### Table of change in volume per atom and distance to the site's neighbours for point defects in crystals that contain nitrogen

The table lists the change in volume per atom and distance to the site's neighbours of 13 point defects in crystals that contain nitrogen, calculated with SevenNet-0 in SevenNet.

| crystal | crystal structure | defect | change in volume (%) | mean distance to neighbours (Å) |
|---|---|---|---|---|
| ZrHfN2 | P-6m2 | 25% C | 1.9 | 2.29 |
| AlGa2PN2 | P3m1 | C-doped, cell of 36 atoms | 0.1 | 1.97 |
| Si2N2O | Cmc2_1 | V-doped, cell of 40 atoms | 1.3 | 1.81 |
| ScAl2GaN4 | Pm | 25% O, +1.6% biaxial strain in the (001) plane | 0.9 | 2.03 |
| GaIn5N6 | Pmm2 | Se-doped, cell of 24 atoms | 5.3 | 2.61 |
| Si5GeN8 | Pm | 12.5% C | 2.3 | 1.87 |
| B2PN | R3m | Ge-doped, cell of 28 atoms | 2.4 | 1.88 |
| Si2GeN4 | R3m | Al-doped, cell of 28 atoms | 1.2 | 1.97 |
| Al2InN3 | Cmc2_1 | P-doped, cell of 36 atoms | 3.9 | 2.27 |
| WMoN2 | P3m1 | 16.7% V | −0.7 | 1.91 |
| Zr2TiN3 | P-3m1 | Ta-doped, cell of 24 atoms | −1.2 | 2.23 |
| Zr2Hf2C3N | R-3m | Mo-doped, cell of 32 atoms | −0.9 | 2.30 |
| Ge3N4 | P6_3/m | O-doped, cell of 28 atoms | 0.6 | 1.94 |

There is no evident relation between change in volume per atom and distance to the site's neighbours in these data. The largest change in volume per atom belongs to Se-doped GaIn5N6, the smallest to Ta-doped Zr2TiN3.